Computed mean nearest-neighbour distance, shear modulus and formation energy for a set of crystals that contain niobium

The table lists the mean nearest-neighbour distance, shear modulus and formation energy of 15 crystals that contain niobium, which I calculated with PET-OMat-S in UPET 0.3.1.

| crystal | structure | mean nearest-neighbour distance (Å) | shear modulus (GPa) | formation energy (eV/atom) |
|---|---|---|---|---|
| HfTi2NbN4 | P2/m | 2.1628 | 136 | -1.5737 |
| HfTa2NbN4 | Pmm2 | 2.2368 | 207 | -1.2801 |
| Ta3NbN4 | C2/c | 2.2136 | 178 | -1.0994 |
| Ta3NbN4 | C2/m | 2.2138 | 178 | -1.0986 |
| Nb5VN6 | P-6m2 | 2.1946 | 158 | -1.0484 |
| Ta3Nb4N7 | I4/mmm | 2.1964 | 106 | -0.9838 |
| HfNb2MoN4 | P2/m | 2.2332 | 161 | -0.9294 |
| TiNbCr2N2 | P4mm | 2.0412 | 145 | -0.9025 |
| Ti2NbSiC2 | P-6m2 | 2.2407 | 127 | -0.7755 |
| TaNb2B2 | P4/mbm | 2.2423 | 167 | -0.6461 |
| NbP | rock salt | 2.5457 | 79 | -0.5841 |
| TiNbAl2Ru4 | Pmm2 | 2.6081 | 64 | -0.3818 |
| NbCoSi2 | P4/mmm | 2.5788 | 49 | -0.2823 |
| NbW2Mo2 | Fmm2 | 2.7385 | 106 | -0.0364 |
| Nb3AlCuMo3 | Pmm2 | 2.5925 | 58 | -0.0228 |

At the top of the range in formation energy is Nb3AlCuMo3 with -0.0228 eV/atom, at the bottom HfTi2NbN4 with -1.5737 eV/atom. The formation energy and the mean nearest-neighbour distance tend to go together: a higher formation energy mostly comes with a larger mean nearest-neighbour distance. This does not hold for TiNbCr2N2 and HfTa2NbN4. With -0.9025 eV/atom against -1.2801 eV/atom, TiNbCr2N2 has the higher formation energy, yet its mean nearest-neighbour distance is smaller: 2.0412 Å against 2.2368 Å. Taking the 8 crystals that contain nitrogen separately, I get a mean formation energy of -1.1145 eV/atom. The other crystals average -0.3899 eV/atom.